Calculated work function and density of states near the Fermi level for films with (001) faces

Each of the 8 films with (001) faces in the table was calculated with LDA in PySCF, and the columns give the work function and density of states near the Fermi level that came out. Before these calculations, the structures had already been relaxed with PBEsol.

```
crystal      crystal structure                     film  work function (eV)  DOS within 0.2 eV of the Fermi level (states/eV per atom)
Pt2Rh3(001)                  –   9 Å, Pt at the surface                 5.9                                                      1.482
Rh(001)                      –   9 Å, Rh at the surface                 5.5                                                      1.475
WMo2(001)                    –  13 Å, Mo at the surface                 5.1                                                      0.753
PdSe2(001)                Pa-3                    9.4 Å                 5.0                                                      0.403
WSi2(001)               I4/mmm                   15.6 Å                 4.7                                                      0.422
In(001)                 I4/mmm                    6.8 Å                 4.4                                                      0.545
Ta(001)                    bcc                   14.8 Å                 4.2                                                      0.923
NbC(001)             rock salt                    4.4 Å                 3.9                                                      0.371
```

If you compare two crystals from the table, the one with the larger work function usually also has the higher density of states near the Fermi level. An example that breaks the trend is PdSe2(001), which has a larger work function than Ta(001) (5.0 eV and 4.2 eV) but a density of states near the Fermi level that is lower (0.403 states/eV per atom and 0.923 states/eV per atom). In the density of states near the Fermi level column the two ends are Pt2Rh3(001) and NbC(001): Pt2Rh3(001) has the highest density of states near the Fermi level with 1.482 states/eV per atom, and NbC(001) the lowest density of states near the Fermi level with 0.371 states/eV per atom.